## Crystals of space group R-3m that contain oxygen: lattice thermal conductivity at 300 K and Debye temperature

Below are the lattice thermal conductivity at 300 K and Debye temperature of 10 crystals of space group R-3m that contain oxygen. All values come from PBEsol calculations run in VASP 6.6.1.

```json
[
  {"crystal": "NaCoO2", "lattice thermal conductivity at 300 K (W/(m K))": 35.1, "elastic Debye temperature (K)": 672.2},
  {"crystal": "InCuO2", "lattice thermal conductivity at 300 K (W/(m K))": 26.5, "elastic Debye temperature (K)": 336.2},
  {"crystal": "LiAlO2", "lattice thermal conductivity at 300 K (W/(m K))": 24.2, "elastic Debye temperature (K)": 931.0},
  {"crystal": "NaScO2", "lattice thermal conductivity at 300 K (W/(m K))": 11.5, "elastic Debye temperature (K)": 668.4},
  {"crystal": "MgZnO2", "lattice thermal conductivity at 300 K (W/(m K))": 10.7, "elastic Debye temperature (K)": 630.8},
  {"crystal": "KScO2", "lattice thermal conductivity at 300 K (W/(m K))": 9.2, "elastic Debye temperature (K)": 602.9},
  {"crystal": "Mg2ZnCdO4", "lattice thermal conductivity at 300 K (W/(m K))": 7.0, "elastic Debye temperature (K)": 552.1},
  {"crystal": "NaTlO2", "lattice thermal conductivity at 300 K (W/(m K))": 5.4, "elastic Debye temperature (K)": 321.0},
  {"crystal": "KLaO2", "lattice thermal conductivity at 300 K (W/(m K))": 4.8, "elastic Debye temperature (K)": 355.6},
  {"crystal": "RbTlO2", "lattice thermal conductivity at 300 K (W/(m K))": 4.1, "elastic Debye temperature (K)": 252.9}
]
```

The highest Debye temperature in the table belongs to LiAlO2 (931.0 K), and the lowest to RbTlO2 (252.9 K). As a rule of thumb for this table, the higher the lattice thermal conductivity at 300 K, the higher the Debye temperature, although the trend is not strict. For InCuO2 against MgZnO2 it works the other way: the higher lattice thermal conductivity at 300 K belongs to InCuO2 (26.5 W/(m K) against 10.7 W/(m K)), but the Debye temperature of InCuO2 is lower (336.2 K against 630.8 K).